Below are 7 crystals of space group I-42m with their lattice thermal conductivity at 300 K, lattice parameter a and minimum direct gap. Each value was calculated in VASP 6.6.1 with PBEsol.

| crystal | lattice thermal conductivity at 300 K (W/(m K)) | a (Å) | minimum direct gap (eV) |
|---|---|---|---|
| CaLi2SiO4 | 7.18 | 5.0333 | 5.8 |
| B4Sb3As | 161.07 | 5.1218 | 0.7 |
| MgZn3S4 | 19.30 | 5.4335 | 2.3 |
| MgAl2Se4 | 9.59 | 5.4344 | 2.1 |
| Al4As3P | 43.76 | 5.6282 | 1.3 |
| GaAl3As4 | 38.81 | 5.6782 | 1.4 |
| Al3InSb4 | 16.30 | 6.2528 | 1.0 |

The table shows a trend. Where the lattice thermal conductivity at 300 K is higher, the minimum direct gap is mostly smaller. Compare GaAl3As4 and Al3InSb4. GaAl3As4 has the higher lattice thermal conductivity at 300 K, 38.81 W/(m K) against 16.30 W/(m K). But its minimum direct gap is larger, 1.4 eV against 1.0 eV. Among these crystals, the lattice thermal conductivity at 300 K of B4Sb3As is highest, at 161.07 W/(m K). The lattice thermal conductivity at 300 K of CaLi2SiO4 is lowest, at 7.18 W/(m K).